This table lists the ionisation energy, minimum direct gap and surface energy of 16 films that contain aluminium. The values were calculated with PBEsol in ABINIT.

| crystal | crystal structure | film | ionisation energy (eV) | minimum direct gap (eV) | surface energy (J/m²) |
|---|---|---|---|---|---|
| AlHO2(010) | Pnma | 7.1 Å | 6.6 | 3.925 | 1.88 |
| Al2AsP(11-20) | R3m | 9.9 Å | 5.5 | 1.194 | 0.89 |
| GaAl3N4(010) | Cm | 7.8 Å | 5.8 | 2.456 | 2.31 |
| AlBN2(010) | Cm | 8.2 Å | 4.8 | 2.120 | 1.54 |
| AlGa2P3(100) | Imm2 | 5.8 Å | 5.5 | 0.692 | 0.98 |
| AlP(110) | zinc blende | 7.7 Å | 5.8 | 1.726 | 0.98 |
| AlGa2AsP2(010) | Cm | 3.9 Å | 5.6 | 1.947 | 0.69 |
| AlGa5P6(010) | Cm | 5.8 Å | 5.5 | 0.433 | 0.93 |
| AlGa2In2P5(11-20) | R3m | 7.9 Å | 5.4 | 1.571 | 0.74 |
| AlGaSbP(11-20) | P3m1 | 4.1 Å | 5.5 | 1.645 | 0.46 |
| LiAlO2(11-20) | R-3m | 8.4 Å | 5.9 | 3.529 | 2.22 |
| AlSb(11-20) | wurtzite | 10.9 Å | 5.0 | 1.289 | 0.57 |
| AlH3(010) | Pnnm | 3.7 Å | 6.1 | 3.173 | 0.51 |
| AlBP2(11-20) | R3m | 8.8 Å | 5.1 | 0.827 | 0.80 |
| Al2O3(0001) | R-3c | 13.0 Å | 6.6 | 4.922 | 1.84 |
| Al2GaAs3(100) | I-4m2 | 6.0 Å | 5.3 | 0.622 | 0.82 |

- A mean ionisation energy of 6.4 eV is found for the 3 crystals that contain oxygen. The remaining crystals give a mean of 5.5 eV.
- Crystals with a larger minimum direct gap tend to have a higher ionisation energy as well. This is a general trend and not a strict rule.
- One exception can be seen when AlBN2(010) is compared with AlGa2P3(100). AlBN2(010) has the larger minimum direct gap, 2.120 eV against 0.692 eV. But its ionisation energy is lower, 4.8 eV against 5.5 eV.
- The tendency also fails for AlSb(11-20) and AlGa5P6(010). AlSb(11-20) has a minimum direct gap of 1.289 eV, while AlGa5P6(010) has 0.433 eV. So AlSb(11-20) has the larger minimum direct gap. Its ionisation energy is lower, though, with 5.0 eV against 5.5 eV for AlGa5P6(010).